Calculations with SevenNet-0 in SevenNet supplied the Debye temperature, density, shear modulus and Poisson's ratio shown below for 11 crystals that contain nitrogen.

```
crystal	structure	elastic Debye temperature (K)	density (g/cm³)	shear modulus (GPa)	Poisson's ratio
Hf2TiN2	R3m	301	10.838	48.8	0.3696
Ti2N2O	Cmc2_1	380	2.815	24.0	0.2644
GaN	rock salt	580	7.106	98.3	0.3224
Ti2SN2	Cmc2_1	283	2.778	14.4	0.2073
AlGa9In2N12	Cm	533	5.923	81.1	0.2950
ZrHf2CN	R3m	313	10.516	55.6	0.3593
Nb8C7N	P-3m1	513	7.683	90.9	0.3595
Hf2Ti2MoN5	R3m	433	9.755	78.3	0.3555
ZrHfTi6N8	Amm2	656	6.752	124.1	0.3028
AsP2N5	Cm	665	4.151	81.0	0.1845
Hf2Ti2NbC4N	Imm2	578	8.929	136.4	0.2774
```

On the whole, the Debye temperature is higher where the shear modulus is higher. Compared with AsP2N5, Hf2Ti2NbC4N has the higher shear modulus (136.4 GPa against 81.0 GPa) and yet the lower Debye temperature (578 K against 665 K).